Worked example with point defects in crystals that contain nickel: density of states near the Fermi level and maximum atomic spin moment

The table below lists the density of states near the Fermi level and maximum atomic spin moment of 8 point defects in crystals that contain nickel, all calculated with r2SCAN+rVV10 in the unnamed plane-wave code. The structures used here were relaxed beforehand with a different method, PBEsol.

| crystal | crystal structure | defect | DOS within 0.4 eV of the Fermi level (states/eV per atom) | max. spin moment of an atom (μB) |
|---|---|---|---|---|
| Ni2Pt | Immm | Pt vacancy, cell of 26 atoms | 1.0 | 0.942 |
| Co3Ni4Cu3 | P3m1 | 8.33% Pd | 0.8 | 2.027 |
| FeNi3 | I4/mmm | Pt-doped, cell of 32 atoms | 0.7 | 3.095 |
| FeNi2Ge | P4/mmm | 25% Bi | 0.6 | 2.716 |
| FeNi | P4/mmm | Ni vacancy, cell of 31 atoms | 0.6 | 2.938 |
| Fe4Ni7Pt5 | Cmm2 | 20% Ir | 0.6 | 3.362 |
| MnNiP | P-62m | As-doped, cell of 27 atoms | 0.6 | 2.915 |
| MnNi | P4/mmm | Hg-doped, cell of 36 atoms | 0.5 | 3.617 |

As a general pattern, the density of states near the Fermi level tends to be lower where the maximum atomic spin moment is larger. Some crystals may not follow it. Exceptions do occur, such as Pt-doped FeNi3 compared with FeNi2Ge with 25% Bi. With 3.095 μB against 2.716 μB, Pt-doped FeNi3 has the larger maximum atomic spin moment, but its density of states near the Fermi level (0.7 states/eV per atom) is higher than that of FeNi2Ge with 25% Bi (0.6 states/eV per atom). A quick scan shows that the density of states near the Fermi level ranges from 0.5 states/eV per atom for Hg-doped MnNi up to 1.0 states/eV per atom for the Pt vacancy in Ni2Pt.